This table contains 6 films with (11-20) faces. Their ionisation energy, band gap and electron affinity were computed in CP2K with rev-vdW-DF2. Prior to these calculations, all structures were relaxed with r2SCAN.

```
crystal             crystal structure   film  ionisation energy (eV)  band gap (eV)  electron affinity (eV)
AlBN2(11-20)                      R3m  8.5 Å                    5.26            2.5                     2.8
Sc3AlN4(11-20)                   R-3m  6.2 Å                    3.94            1.1                     2.8
Ga2In2AsN3(11-20)                 R3m  3.5 Å                    5.59            1.6                     4.0
In5As4P(11-20)                    R3m  8.6 Å                    5.07            0.9                     4.2
Ge3Sn2Te4Se(11-20)                R3m  6.4 Å                    4.99            0.6                     4.4
Si3Ge2C(11-20)                   P3m1  3.6 Å                    5.01            0.6                     4.4
```

Crystals with a larger band gap tend to have a smaller electron affinity. This tendency is not followed by Ga2In2AsN3(11-20) and Sc3AlN4(11-20). Although Ga2In2AsN3(11-20) has the larger band gap (1.6 eV, compared with 1.1 eV for Sc3AlN4(11-20)), its electron affinity of 4.0 eV is larger than the 2.8 eV of Sc3AlN4(11-20). Among the crystals, 3 contain nitrogen. Their mean band gap is 1.7 eV, against 0.7 eV for the remainder.